**Crystals of four elements: formation energy, Young's modulus and mean nearest-neighbour distance**

Using SevenNet-0+D3(BJ) as implemented in SevenNet 0.13.0, the formation energy, Young's modulus and mean nearest-neighbour distance were computed for 16 crystals of four elements. The table summarizes these values.

```
crystal,structure,formation energy (eV/atom),Young's modulus (GPa),mean nearest-neighbour distance (Å)
Bi2Sb2Te3S3,R3m,-0.320,31.48,2.918
LaGd3Pt4Bi4,P-43m,-1.021,70.56,2.899
Sc2Sb2Te5Se,R3m,-0.750,36.28,2.896
BaSrTl4O4,P2/m,-1.495,24.97,2.593
Ga4GeSb2Te,Fmm2,-0.101,36.37,2.544
BaCaW2S8,I-4,-1.117,15.67,2.342
YScInN3,Cmmm,-1.281,233.24,2.301
Cu2WP2Cl2,Fmm2,-0.067,34.74,2.278
BaSrCuO3,Imm2,-2.107,119.10,2.166
LaY2NbO7,Cmcm,-3.396,185.84,2.115
LaY5Nb2O14,C2/m,-3.383,187.31,2.109
KScSn2O6,Amm2,-2.071,146.20,2.101
SrTaSbO6,F-43m,-2.449,265.31,2.068
Hf2GeSnO8,Cmm2,-2.654,244.11,1.989
MgAlInO4,Imma,-2.468,173.49,1.988
Y2TaNbO8,P2,-3.263,165.27,1.987
```

- The values of Young's modulus span the interval between BaCaW2S8, at 15.67 GPa, and SrTaSbO6, at 265.31 GPa.
- The Young's modulus and the mean nearest-neighbour distance tend to move in opposite directions: most crystals with a higher Young's modulus have a smaller mean nearest-neighbour distance.
- The comparison of YScInN3 with KScSn2O6 runs against this pattern. Although YScInN3 has a higher Young's modulus (233.24 GPa versus 146.20 GPa), its mean nearest-neighbour distance of 2.301 Å is larger than that of KScSn2O6 (2.101 Å).
- Averaged over the 3 crystals that contain tellurium, the Young's modulus is 34.71 GPa. For the remaining crystals the mean is 143.52 GPa.